# Crystals of space group P6_3/mmc: density and volume per atom

We calculated the density and volume per atom of 11 crystals of space group P6_3/mmc. The method was PBEsol+D3(BJ), and the program was the unnamed code. The column for mean atomic mass needs no calculation. The formula of each crystal determines it.

```
crystal	density (g/cm³)	mean atomic mass (u)	volume per atom (Å³)
C	3.6	12.0	5.6
BN	2.4	12.4	8.7
Cu	9.8	63.5	10.8
Rh	13.0	102.9	13.2
Al	2.9	27.0	15.6
WS2	8.3	82.7	16.5
MoS2	5.4	53.4	16.5
WSe2	10.1	113.9	18.7
Ge	5.4	72.6	22.2
MoTe2	8.6	117.0	22.7
In2Sb	7.8	117.1	24.9
```

The density of Rh is the highest in this set, at 13.0 g/cm³. At the other end, BN has a density of 2.4 g/cm³. Crystals with a higher density tend to have a higher mean atomic mass. The trend is not strict. The trend does not hold for Cu and In2Sb. Cu has a higher density than In2Sb (9.8 g/cm³ and 7.8 g/cm³). Its mean atomic mass of 63.5 u is still lower than the 117.1 u of In2Sb. The volume per atom is 24.9 Å³ in In2Sb and 10.8 Å³ in Cu. This explains why In2Sb is the less dense of the two despite its heavier atoms. Density is the ratio of mean atomic mass to volume per atom, and the volume term dominates here.